Listed below are the band gaps of 8 crystals that contain gallium, as obtained from calculations at the PBE+D3(BJ) level with GPAW. All structures were first relaxed using PBE, and the present calculations were performed on these relaxed structures. Unlike the other columns, the mean atomic mass is not a result of the calculations but is obtained from the formula of each crystal.

| crystal | band gap (eV) | mean atomic mass (u) |
|---|---|---|
| Ga3Sn (Cm) | 0.000 | 82.0 |
| Ga3As2N (I-4m2) | 0.000 | 62.2 |
| Al3GaIn2Sb6 (Cm) | 0.184 | 92.6 |
| GaAs (wurtzite) | 0.209 | 72.3 |
| AlGaS3 (R-3) | 1.376 | 38.6 |
| AlGa2P3 (P3m1) | 1.486 | 43.2 |
| Al2GaP3 (Cc) | 1.660 | 36.1 |
| AlGa5N6 (R3) | 2.179 | 38.3 |

Of the crystals in the table, 5 contain aluminium. Their band gap averages 1.377 eV, against 0.070 eV for the others. For most pairs of crystals in the table, the one with the larger band gap has the lower mean atomic mass. One departure from the trend concerns Al3GaIn2Sb6 and Ga3As2N. With 0.184 eV against 0.000 eV, Al3GaIn2Sb6 has the larger band gap, but its mean atomic mass (92.6 u) is higher than that of Ga3As2N (62.2 u).